**Volume per atom and density of crystals of space group Cmc2_1**

The following table contains calculated values: the volume per atom and density of 11 crystals of space group Cmc2_1, obtained with MACE-MPA-0 in MACE 0.3.16.

| crystal | volume per atom (Å³) | density (g/cm³) |
|---|---|---|
| WMo2N3 | 9.932 | 11.6 |
| Mg3Sn2O7 | 11.473 | 5.1 |
| MgTi2O5 | 11.718 | 3.5 |
| Ti3N2O3 | 11.860 | 3.8 |
| Mg3Zr2O7 | 11.908 | 4.3 |
| NaGe2N3 | 12.599 | 4.6 |
| Na2NiO2 | 12.753 | 3.6 |
| Ga4CO4 | 14.056 | 4.7 |
| SiSb2O5 | 14.200 | 5.1 |
| ZrW3Si4 | 15.053 | 10.4 |
| Al2InP3 | 22.586 | 3.2 |

In this table, the density and the volume per atom show no clear relation. Dividing the mean atomic mass, in u, by the volume per atom, in Å³, and multiplying by 1.6605 gives the density in g/cm³.